### A table of volume per atom and formation energy for crystals that contain tantalum

We calculated the volume per atom and formation energy of 9 crystals that contain tantalum with LDA in VASP 6.6.1, and the results are listed below. The mean atomic mass is fixed by the formula, so it is not a calculated result like the rest.

| crystal | structure | volume per atom (Å³) | formation energy (eV/atom) | mean atomic mass (u) |
|---|---|---|---|---|
| Ca2LaTaO6 | C2/m | 13.708 | −3.475 | 49.60 |
| TaNb2PbO6 | Amm2 | 12.422 | −2.339 | 67.00 |
| TaMoSe2S2 | P3m1 | 18.940 | −0.928 | 83.16 |
| Ta3Pb3Se4S2 | P321 | 22.355 | −0.811 | 128.70 |
| ZrTaC2 | P-3m1 | 11.634 | −0.803 | 74.05 |
| Ta3NbC4 | R-3m | 10.839 | −0.658 | 85.47 |
| Ta4NbMoC6 | Cm | 10.739 | −0.524 | 82.06 |
| Ta3WC4 | C2/c | 10.655 | −0.456 | 96.84 |
| Li2TaBiN4 | C2/m | 11.240 | −0.451 | 57.48 |

Of all the crystals in the table, Ta3Pb3Se4S2 has the largest volume per atom at 22.355 Å³, while Ta3WC4 has the smallest volume per atom at 10.655 Å³. On the whole, crystals with a larger volume per atom have a lower formation energy, though not every pair follows this. Ta3Pb3Se4S2 goes against this: its volume per atom is larger than that of Ca2LaTaO6 (22.355 Å³ against 13.708 Å³), yet its formation energy is higher (−0.811 eV/atom against −3.475 eV/atom). Comparing Li2TaBiN4 with Ta4NbMoC6 gives a further exception. Although Li2TaBiN4 has the larger volume per atom of the two (11.240 Å³ versus 10.739 Å³), its formation energy is higher: −0.451 eV/atom for Li2TaBiN4 and −0.524 eV/atom for Ta4NbMoC6. On average, the volume per atom is 10.967 Å³ for the 4 crystals that contain carbon and 15.733 Å³ for the rest.